I ran PBE calculations in FLEUR for 16 crystals of three elements, and the table gives their maximum atomic spin moments. For the structures, I used the result of a relaxation with PBEsol done before these runs. Mean atomic masses are taken from the formulas and are not calculated results.

```
crystal    structure  mean atomic mass (u)  max. spin moment of an atom (μB)
NaRuO2          R-3m                 39.01                               0.8
MnFe2Ni9      P4/mmm                 57.91                               3.2
NaCrSe2         R-3m                 58.23                               2.9
Co4Rh3Ru5         C2                 87.48                               1.2
Li4Ti3Nb       Im-3m                 33.03                               0.3
TaCrC2        P4/mmm                 64.24                               2.0
ZrTiCu2         P4mm                 66.55                               0.7
Zr5VN6          C2/m                 49.26                               1.5
MnHgTe2          R3m                127.68                               4.3
CoNi2Cu         P3m1                 59.97                               1.7
Fe2CoPd         Cmcm                 69.26                               2.7
TiAlO3           R3c                 24.57                               0.8
Fe7PdPt8        Cmmm                128.62                               3.0
EuIn2Si2        P4mm                 87.55                               6.8
Eu3In4Ni4      I-43m                104.54                               6.7
MnCoB           Fmmm                 41.56                               1.1
```

The maximum atomic spin moment is largest for EuIn2Si2 (6.8 μB) and smallest for Li4Ti3Nb (0.3 μB). Where the maximum atomic spin moment is larger, the mean atomic mass is mostly higher too. MnFe2Ni9 does not follow this: its maximum atomic spin moment is larger than that of Co4Rh3Ru5 (3.2 μB against 1.2 μB), yet its mean atomic mass is lower (57.91 u against 87.48 u). The same kind of exception appears when I compare Zr5VN6 with ZrTiCu2. The maximum atomic spin moment of Zr5VN6 is 1.5 μB and that of ZrTiCu2 is 0.7 μB, so Zr5VN6 has the larger maximum atomic spin moment. Even so, the mean atomic mass of Zr5VN6 (49.26 u) is lower than that of ZrTiCu2 (66.55 u). For the crystals that contain titanium, 3 in all, the mean maximum atomic spin moment comes to 0.6 μB, against 2.9 μB for the remaining ones.